## Films with (110) faces, calculated band gap, electron affinity and ionisation energy

Each row gives band gap, electron affinity and ionisation energy for one of 8 films with (110) faces. The numbers were calculated with HISS, using the unnamed code. The crystal structures were relaxed beforehand with HSE06.

| crystal | crystal structure | film | band gap (eV) | electron affinity (eV) | ionisation energy (eV) |
|---|---|---|---|---|---|
| Cu2SiS3(110) | Cmc2_1 | 16.3 Å | 3.0 | 3.5 | 6.416 |
| In2GeTe(110) | I-42d | 9.0 Å | 1.5 | 3.6 | 5.099 |
| Cd2SeS(110) | I-42d | 6.3 Å | 2.9 | 3.7 | 6.607 |
| CuBSe2(110) | I-42d | 3.7 Å | 3.4 | 3.4 | 6.760 |
| Ga2GeTe(110) | I-42d | 4.2 Å | 1.9 | 3.7 | 5.604 |
| Sr2ZnAsP(110) | Cmc2_1 | 16.3 Å | 1.5 | 1.6 | 3.102 |
| NiMoO4(110) | Cmcm | 4.7 Å | 4.0 | 5.3 | 9.228 |
| ZnCN2(110) | I-42d | 9.3 Å | 5.2 | 2.2 | 7.415 |

The highest ionisation energy in the table belongs to NiMoO4(110), at 9.228 eV. The lowest belongs to Sr2ZnAsP(110), at 3.102 eV. Where the ionisation energy is higher, the band gap is usually larger too. Cd2SeS(110) breaks the pattern when set beside Cu2SiS3(110). Its ionisation energy is higher (6.607 eV against 6.416 eV). Its band gap, however, is smaller (2.9 eV against 3.0 eV).